Table of band gaps: crystals of space group Pmn2_1 that contain oxygen

For 10 crystals of space group Pmn2_1 that contain oxygen, band gaps were calculated with r2SCAN+rVV10, using VASP. The table gives the results. The crystal structures were relaxed beforehand with PBEsol. The mean atomic mass is not a calculated result. It follows from the formula.

```
crystal  band gap (eV)  mean atomic mass (u)
CdSO4            3.961                  34.7
NbVO4            0.000                  34.6
WSnO5            1.084                  54.6
Li3VO4           4.372                  17.0
VTeO             0.000                  64.8
HfWO5            1.123                  63.2
HfVO4            0.228                  48.9
VSO              0.000                  33.0
VSeO             0.000                  48.6
TiWO5            1.106                  44.5
```

CdSO4 and NbVO4 have nearly the same mean atomic mass, 34.7 u and 34.6 u. Their band gap differs clearly: 3.961 eV against 0.000 eV. In this table, mean atomic mass and band gap show no clear relation.